For 13 crystals that contain oxygen, the minimum optical phonon frequency and density were computed with MACE-MPA-0. The program used was MACE. The table summarises the results. Unlike the other columns, the mean atomic mass does not come from the calculations but from the formula of each crystal.

| crystal | structure | mean atomic mass (u) | min. optical phonon at Γ (cm⁻¹) | density (g/cm³) |
|---|---|---|---|---|
| LaNbAl2O7 | Cmcm | 36.16 | -162.5 | 4.863 |
| GaBiO3 | R-3c | 65.34 | -140.6 | 8.991 |
| VWO4 | P2_1/c | 49.80 | 93.8 | 7.095 |
| SnO2 | fluorite | 50.24 | 319.9 | 7.560 |
| Na2SO | P31m | 23.51 | 47.4 | 2.176 |
| Sr2HfTiO6 | P4/mcc | 49.76 | -250.6 | 6.311 |
| Sr2LaTiO6 | Fm-3m | 45.80 | -192.0 | 4.886 |
| MgIrPb2O6 | Fm-3m | 72.69 | -162.2 | 9.402 |
| MgHfAl2O6 | I-42m | 35.28 | -298.6 | 6.068 |
| La3LuO6 | Cm | 68.77 | 61.2 | 7.218 |
| ZrRuPb2O6 | P4/mmm | 70.27 | -119.1 | 8.349 |
| LaAl3O6 | P3m1 | 31.59 | 37.8 | 4.334 |
| ScInAg2O4 | P-3m1 | 54.94 | 34.0 | 6.138 |

The minimum optical phonon frequency ranges from -298.6 cm⁻¹ for MgHfAl2O6 to 319.9 cm⁻¹ for SnO2. In this table, minimum optical phonon frequency and mean atomic mass show no clear relation to each other. The crystals LaNbAl2O7 and MgIrPb2O6 agree closely in minimum optical phonon frequency (-162.5 cm⁻¹ against -162.2 cm⁻¹) but differ markedly in mean atomic mass (36.16 u against 72.69 u). The table lists phonon frequencies, and by convention an imaginary frequency is written as a negative number. When one appears, we conclude that the structure, in this form, is not stable.